Calculated defect formation energy and maximum shift of a host atom for point defects in crystals that contain germanium

This table holds defect formation energy and maximum shift of a host atom for 12 point defects in crystals that contain germanium. The values come from PBEsol calculations in the unnamed plane-wave code.

| crystal | crystal structure | defect | defect formation energy (eV) | max. shift of a host atom (Å) |
|---|---|---|---|---|
| LaRhGe3 | Fmm2 | Ge vacancy (4-fold site), +1.2% biaxial strain in the (110) plane, cell of 24 atoms | 2.231 | 0.09 |
| Si8Ge5Sn | R3m | Sn-on-Ge antisite (site 1 of 5), cell of 42 atoms | 0.415 | 0.14 |
| Si6Ge3Sn2C | P1 | C-on-Ge antisite (next to 1 C), cell of 36 atoms | 2.563 | 0.44 |
| WSiGe2O8 | Cmm2 | O vacancy (site 3 of 4), cell of 23 atoms | 4.663 | 0.60 |
| PdPt3Si3Ge | Pm | Pt-on-Pd antisite, cell of 32 atoms | −0.145 | 0.04 |
| Ti2SiGeO8 | C2 | O vacancy (site 2 of 4), cell of 23 atoms | 5.499 | 0.57 |
| Si12Ge3Sn | Cm | Ge-on-Si antisite (site 5 of 12), cell of 32 atoms | −0.016 | 0.04 |
| ZrPtGe2 | Pmn2_1 | Zr interstitial, cell of 33 atoms | 1.074 | 2.01 |
| SrNi2Ge | P6_3/mmc | Ni vacancy, cell of 31 atoms | 0.648 | 0.14 |
| Ge9Sn | R3m | Sn-on-Ge antisite (site 3 of 9), cell of 30 atoms | 0.175 | 0.13 |
| Ge2BiSbTe5 | P1 | Bi interstitial, cell of 37 atoms | 0.188 | 0.41 |
| ZnNi2Ge | Heusler | Ni-on-Zn antisite, cell of 32 atoms | −0.003 | 0.06 |

Crystals with a larger maximum shift of a host atom mostly have a higher defect formation energy. The Bi interstitial in Ge2BiSbTe5 runs against this: its maximum shift of a host atom is larger than that of the Ge vacancy in LaRhGe3 (0.41 Å against 0.09 Å), but its defect formation energy is lower (0.188 eV against 2.231 eV).